## Table of volume per atom, maximum zone-centre phonon frequency without LO shift and minimum optical phonon frequency for crystals of space group Fm-3m that contain chlorine

The following table contains the volume per atom, maximum zone-centre phonon frequency without LO shift and minimum optical phonon frequency of 6 crystals of space group Fm-3m that contain chlorine. These values were obtained by calculation with r2SCAN, run in GPAW.

```
crystal     volume per atom (Å³)  max. phonon at Γ, no LO shift (cm⁻¹)  min. optical phonon at Γ (cm⁻¹)
Cs2LiInCl6                27.553                                283.47                             55.1
Cs2LiLuCl6                28.179                                286.86                             53.9
Cs2LiYCl6                 28.794                                282.79                             49.3
Rb2SnCl6                  28.990                                309.07                             32.0
Cs2LiLaCl6                30.686                                278.21                             25.3
Cs2SnCl6                  31.671                                298.50                             50.8
```

- The volume per atom and the minimum optical phonon frequency generally moved in opposite directions: a larger volume per atom mostly went with a lower minimum optical phonon frequency.
- This tendency did not hold for Cs2SnCl6 and Rb2SnCl6. Although Cs2SnCl6 had the larger volume per atom (31.671 Å³ against 28.990 Å³), its minimum optical phonon frequency of 50.8 cm⁻¹ was higher than the 32.0 cm⁻¹ of Rb2SnCl6.
- Of the crystals in the table, Cs2SnCl6 had the largest volume per atom, at 31.671 Å³, and Cs2LiInCl6 the smallest, at 27.553 Å³.